Table of crystals that contain nickel with net spin moment per atom, volume per atom and formation energy

We calculated the net spin moment per atom, volume per atom and formation energy of 13 crystals that contain nickel. The method was PBE. The calculations ran in VASP. The mean atomic mass is not a result of the calculations. It follows from the formula.

```
crystal               net moment per atom (μB)  volume per atom (Å³)  formation energy (eV/atom)  mean atomic mass (u)
Fe2CoNi (Pmm2)                             1.9                 11.36                        0.03                 57.33
Mn2Fe3Ni4Pd (P4mm)                         1.8                 12.27                       -0.02                 61.86
CoNiPd2 (Cmmm)                             0.8                 13.28                        0.05                 82.62
Ni2Rh (CdI2 type)                          0.7                 12.24                        0.06                 73.43
Co2NiB (Pnma)                              0.6                  9.36                       -0.19                 46.84
Ni5Pd (P-6m2)                              0.6                 11.82                        0.08                 66.65
Sr2NiIrO6 (I4/m)                           0.5                 12.45                       -1.64                 52.21
Nb6Mn8Ni8Si7 (Fm-3m)                       0.3                 12.56                       -0.47                 57.35
Mg3CdNi2Te6 (Pm)                           0.2                 30.82                       -0.42                 89.03
Nb9Fe2Ni2Si (I4/mcm)                       0.2                 15.75                       -0.21                 78.09
SrNi9P5 (P6_3/mmc)                         0.0                 13.15                       -0.67                 51.38
Mg10Ni3Pd (P6_3/mmc)                       0.0                 18.13                       -0.20                 37.54
Ca2CoNi2Ge2 (Pmma)                         0.0                 18.07                       -0.44                 57.39
```

No crystal in the table has a formation energy above that of Ni5Pd, which is 0.08 eV/atom. No crystal has one below that of Sr2NiIrO6, which is -1.64 eV/atom. As a rule, a larger net spin moment per atom goes with a higher formation energy in this table. Not every pair follows the trend. For Sr2NiIrO6, the net spin moment per atom is 0.5 μB and the formation energy is -1.64 eV/atom. For Mg10Ni3Pd, they are 0.0 μB and -0.20 eV/atom. So Sr2NiIrO6 has the larger net spin moment per atom but the lower formation energy. Averaged over the 4 crystals that contain palladium, the formation energy is -0.02 eV/atom. Averaged over the others, it is -0.44 eV/atom. Volumes from PBE are usually a little too large. The densities are therefore slightly too low. These calculations do not settle whether each crystal can be made. Several may exist only on paper.